The table below lists the band gap, density, effective electron mass and mean nearest-neighbour distance of 12 crystals that contain iodine. All values were calculated with r2SCAN using VASP 6.6.1.

```
crystal      structure  band gap (eV)  density (g/cm³)  electron mass (mₑ)  mean nearest-neighbour distance (Å)
MgZnPI            Pmm2            1.8              3.7               0.345                                2.477
Cs3SbAsI9         P3m1            1.6              4.5               0.289                                3.163
SrTlI3            Cmcm            3.8              5.1               0.517                                3.318
RbK3Sn2I12          P1            1.1              4.2               0.668                                3.051
KTlPb2I6          Amm2            2.7              5.5               0.429                                3.288
Cs2SnI4BrCl       I4mm            0.8              4.3               0.343                                3.024
CsRbSnI5F         Imm2            1.0              4.2               0.311                                2.934
KI           CsCl type            4.0              3.5               0.307                                3.718
CsPbI3          P4/mbm            1.8              4.8               0.203                                3.356
K2LiSbI6         Fm-3m            2.0              3.8               0.370                                3.196
Cs2KAsI6         Fm-3m            2.4              4.0               0.406                                3.213
Cs2PtI6          Fm-3m            0.7              5.2               0.410                                3.010
```

- Of all the crystals listed, KI has the largest mean nearest-neighbour distance, at 3.718 Å. The smallest mean nearest-neighbour distance belongs to MgZnPI, at 2.477 Å.
- There is a tendency in the table for the mean nearest-neighbour distance to be larger where the band gap is larger.
- An exception is MgZnPI. Its band gap (1.8 eV) is larger than that of Cs2SnI4BrCl (0.8 eV), while its mean nearest-neighbour distance (2.477 Å) is smaller than that of Cs2SnI4BrCl (3.024 Å).
- Cs2KAsI6 and CsPbI3 also go against the tendency. Cs2KAsI6 has the larger band gap of the two, 2.4 eV compared with 1.8 eV, but its mean nearest-neighbour distance of 3.213 Å is smaller than the 3.356 Å of CsPbI3.